Calculated minimum direct gap and density, crystals that contain bismuth

The table lists minimum direct gap and density for 12 crystals that contain bismuth. I calculated all values with LDA in SIESTA.

| crystal | structure | minimum direct gap (eV) | density (g/cm³) |
|---|---|---|---|
| InBi3S6 | R3m | 0.5 | 6.5 |
| RbBiS2 | R-3m | 1.6 | 5.4 |
| BiClO | P4/nmm | 2.6 | 8.2 |
| BiSbTeSe2 | P2/m | 0.2 | 7.1 |
| GeBi2Sb2Te7 | P-3m1 | 0.2 | 7.2 |
| Ge2Bi2Se5 | P-3m1 | 0.2 | 7.0 |
| NaBiF4 | R-3m | 4.3 | 6.0 |
| GeBi4Te7 | P-3m1 | 0.3 | 7.9 |
| Ge2BiSbTe5 | P3m1 | 0.2 | 7.1 |
| GaAg2BiO4 | P-3m1 | 1.6 | 8.1 |
| GaAu2BiO4 | P-3m1 | 1.0 | 10.8 |
| GaCu2BiO4 | P-3m1 | 1.4 | 7.3 |

There is no obvious link between the density and the minimum direct gap in these data. The group series GaCu2BiO4 1.4 eV, GaAg2BiO4 1.6 eV, GaAu2BiO4 1.0 eV shows no monotonic change in the minimum direct gap. Crystals that contain tellurium (4 of them) show a mean minimum direct gap of 0.2 eV. The others show 1.6 eV.

Whether each of these crystals can be made is open. Calculations of this kind do not answer it, and some crystals are purely theoretical.